This table gives calculated values, not measured ones: the density, formation energy and mean nearest-neighbour distance of 17 crystals of two elements, obtained with r2SCAN+SOC in the unnamed code. We take the mean atomic mass from the formula, not from the calculations.

\begin{tabular}{lrrrrr}
\hline
crystal & structure & density (g/cm³) & formation energy (eV/atom) & mean nearest-neighbour distance (Å) & mean atomic mass (u) \\
\hline
TaIr3 & Cu3Au type & 21.2 & -0.7405 & 2.76 & 189.40 \\
AuSn & P6\_3/mmc & 9.7 & -0.0060 & 2.74 & 157.84 \\
IrMo3 & Pm-3n & 13.0 & -0.1033 & 2.56 & 120.02 \\
LaRh2 & cubic Laves & 10.2 & -0.7334 & 2.86 & 114.91 \\
BaRh2 & cubic Laves & 9.4 & -0.1523 & 2.94 & 114.38 \\
RuSn2 & I4/mcm & 9.6 & -0.0895 & 2.79 & 112.83 \\
In2Ru & P4/mmm & 8.7 & -0.1711 & 2.74 & 110.24 \\
WN & zinc blende & 13.2 & 0.1939 & 2.01 & 98.92 \\
RhMo3 & Pm-3n & 10.7 & 0.0132 & 2.55 & 97.69 \\
TiIn2 & I4/mmm & 7.3 & -0.0611 & 2.95 & 92.50 \\
GaMo3 & Pm-3n & 9.9 & -0.1876 & 2.54 & 89.39 \\
ZrV2 & cubic Laves & 6.5 & 0.0792 & 2.74 & 64.37 \\
GaCu7 & Fm-3m & 9.1 & -0.0533 & 2.56 & 64.32 \\
Ti2Nb & Cmcm & 5.9 & 0.0861 & 2.76 & 62.88 \\
Ti3Pd & Pm-3n & 6.5 & -0.3505 & 2.59 & 62.51 \\
Ti3Cu & Pm-3n & 5.6 & -0.0600 & 2.56 & 51.79 \\
Al2Ru & Fddd & 6.2 & -0.7705 & 2.57 & 51.68 \\
\hline
\end{tabular}

Across these crystals, knowing the formation energy tells little about the mean nearest-neighbour distance.